**Ionisation energy, electron affinity, mean nearest-neighbour distance and surface energy for films with (100) faces that contain phosphorus**

The table lists 9 films with (100) faces that contain phosphorus with their ionisation energy, electron affinity, mean nearest-neighbour distance and surface energy, calculated with PBE in the unnamed code.

| crystal | crystal structure | film | ionisation energy (eV) | electron affinity (eV) | mean nearest-neighbour distance (Å) | surface energy (J/m²) |
|---|---|---|---|---|---|---|
| Ca4P2O(100) | I4/mmm | 9.0 Å | 3.0 | 2.1 | 2.5321 | 0.776 |
| In5AsP4(100) | Imm2 | 4.2 Å | 5.3 | 3.6 | 2.5255 | 0.445 |
| AlIn2SbP2(100) | Imm2 | 10.5 Å | 4.9 | 4.1 | 2.5238 | 0.488 |
| Ga6Sb2AsP3(100) | C2 | 18.4 Å | 4.8 | 4.1 | 2.4466 | 0.485 |
| Ga3As2P(100) | I-4m2 | 6.0 Å | 5.1 | 4.7 | 2.4271 | 0.658 |
| Al4GaP5(100) | Imm2 | 3.9 Å | 6.0 | 3.7 | 2.3006 | 0.687 |
| Li3PSe2S2(100) | P-42_1m | 9.2 Å | 5.9 | 3.9 | 2.2591 | 0.210 |
| CoP2(100) | P2_1/c | 10.1 Å | 5.2 | 5.1 | 2.1832 | 1.163 |
| AuPS4(100) | I-4 | 16.4 Å | 5.7 | 5.4 | 2.1218 | -0.267 |

The electron affinity of AuPS4(100), 5.4 eV, is the largest electron affinity in the table. At the other end stands Ca4P2O(100) with 2.1 eV. As a rule, the mean nearest-neighbour distance falls as the electron affinity rises in this table. AlIn2SbP2(100) and Al4GaP5(100) run against this. AlIn2SbP2(100) has the larger electron affinity (4.1 eV against 3.7 eV), but its mean nearest-neighbour distance, 2.5238 Å, is larger than the 2.3006 Å of Al4GaP5(100).